### Crystals of space group R3m: net spin moment per atom, volume per atom and density

Below are r2SCAN results for 10 crystals of space group R3m. The calculations were run in the unnamed plane-wave code and give the net spin moment per atom, volume per atom and density of each crystal.

```
crystal        net moment per atom (μB)  volume per atom (Å³)  density (g/cm³)
Cs4NaLiCo2F12                      0.40                 16.37            4.603
CrAgS2                             0.75                 18.32            5.075
Fe3PO7                             1.36                 11.75            3.989
Mn3PO7                             1.09                 11.57            4.016
MnZn4Se5                           0.50                 23.29            5.071
MnAg4Sn                            0.00                 19.19            8.729
MnCd4Te4Se                         0.50                 33.27            5.460
MnCu4Sn                            0.00                 13.83            8.561
GdB3C3                             1.00                  9.96            5.376
CoNi3Cu4                           0.45                 11.01            9.219
```

Density and net spin moment per atom tend to move in opposite directions. Where the density is higher, the net spin moment per atom is usually smaller. An example against the trend is GdB3C3. Its density of 5.376 g/cm³ exceeds the 4.603 g/cm³ of Cs4NaLiCo2F12. Its net spin moment per atom of 1.00 μB is nonetheless larger than that of Cs4NaLiCo2F12, which is 0.40 μB.